Volume per atom, density and formation energy in crystals of three elements

For this comparison I took 10 crystals of three elements and calculated their volume per atom, density and formation energy with PBEsol, using GPAW. Unlike the other values, the mean atomic mass comes straight from the chemical formula.

```
crystal                    volume per atom (Å³)  density (g/cm³)  formation energy (eV/atom)  mean atomic mass (u)
ScCuF4 (R-3m)                            11.547            4.422                     -2.7673                    31
NbCu3O4 (P-43m)                          16.640            4.335                     -0.9135                    43
CsKH2 (R-3m)                             26.011            2.777                     -0.1950                    44
ZnGa2S4 (Aem2)                           20.635            3.829                     -0.7408                    48
AlInP2 (P3m1)                            22.829            3.705                     -0.3727                    51
TaNb5N6 (P-6)                            11.188            9.023                     -1.3550                    61
Al3Ga4As7 (C2)                           23.003            4.560                     -0.3592                    63
Zn4CuAs3 (P-6m2)                         17.584            6.490                      0.1167                    69
TiTaCo6 (P4/mmm)                         11.333           10.667                     -0.2801                    73
CsPbF3 (cubic perovskite)                22.176            5.947                     -2.4791                    79
```

The volumes per atom range from 11.188 Å³ for TaNb5N6 up to 26.011 Å³ for CsKH2. As a rule of thumb, the density and the volume per atom pull in opposite directions here: where the density is higher, the volume per atom tends to be smaller. The tendency does not hold for Al3Ga4As7 compared with ZnGa2S4. Although the density of Al3Ga4As7 is higher (4.560 g/cm³ against 3.829 g/cm³), its volume per atom, 23.003 Å³, is larger than the 20.635 Å³ of ZnGa2S4. At first sight it seems odd that Al3Ga4As7 is the denser of the two, since its atoms take up more room than those of ZnGa2S4. The explanation lies entirely in the mass: an average of 63 u per atom for Al3Ga4As7 against 48 u for ZnGa2S4. Because density is mean atomic mass over volume per atom, that difference outweighs the larger volume.